The minimum direct gap, surface energy, mean nearest-neighbour distance and electron affinity in this table were calculated for 7 films that contain antimony with PBEsol. The calculations were run in VASP.

| crystal | crystal structure | film | minimum direct gap (eV) | surface energy (J/m²) | mean nearest-neighbour distance (Å) | electron affinity (eV) |
|---|---|---|---|---|---|---|
| NaMgSb(001) | P4/nmm | 7.6 Å | 1.335 | 0.2 | 3.059 | 1.90 |
| CdSb(010) | Pbca | 8.3 Å | 0.879 | 0.4 | 2.782 | 3.91 |
| In5SbAs4(11-20) | R3m | 8.7 Å | 0.787 | 0.5 | 2.643 | 4.05 |
| Ga4Sb2AsP(010) | Cm | 10.3 Å | 0.725 | 0.6 | 2.442 | 4.19 |
| Ga2In3Sb5(100) | C2 | 20.1 Å | 0.603 | 0.6 | 2.743 | 4.09 |
| Sb4AsPS4(010) | Cm | 5.9 Å | 0.534 | 0.6 | 2.390 | 4.67 |
| AlGaSbP(11-20) | P3m1 | 16.4 Å | 0.373 | 0.4 | 2.431 | 4.20 |

The electron affinity and the mean nearest-neighbour distance tend to move in opposite directions: a larger electron affinity usually comes with a smaller mean nearest-neighbour distance. Not every pair follows the pattern. For Ga2In3Sb5(100) and In5SbAs4(11-20), the electron affinities are 4.09 eV and 4.05 eV, so Ga2In3Sb5(100) has the larger electron affinity, yet the mean nearest-neighbour distances are 2.743 Å and 2.643 Å, and the mean nearest-neighbour distance of Ga2In3Sb5(100) is the larger one. At 3.059 Å, the mean nearest-neighbour distance of NaMgSb(001) is the largest listed here. The smallest value, 2.390 Å, is that of Sb4AsPS4(010).